Computed energy above the bulk and mean nearest-neighbour distance for a set of sheets that contain silicon

We begin with a table of 9 sheets that contain silicon. It shows the energy above the bulk and mean nearest-neighbour distance of each crystal, calculated in MACE with MACE-MPA-0+D3(BJ).

```
crystal             form  energy above the bulk (J/m²)  mean nearest-neighbour distance (Å)
Hg6Si2O7        2 layers                         1.165                                1.851
Hg2SiO4         2 layers                         0.699                                1.761
SiGe5P6     single layer                         0.570                                2.335
SiGeP2          3 layers                         0.542                                2.297
PtSiTeSe2S  single layer                         0.477                                2.427
Cr2SiGeTe6      4 layers                         0.469                                2.556
YSiTe3          2 layers                         0.404                                2.600
ScSiSe3         2 layers                         0.358                                2.367
SiSn3S8         2 layers                         0.341                                2.432
```

There is a general tendency for the energy above the bulk to be lower where the mean nearest-neighbour distance is larger. Not every crystal fits this picture. For Cr2SiGeTe6 the mean nearest-neighbour distance is 2.556 Å, which is larger than the 2.367 Å of ScSiSe3, but for ScSiSe3 the energy above the bulk is 0.358 J/m², and that of Cr2SiGeTe6, 0.469 J/m², is higher.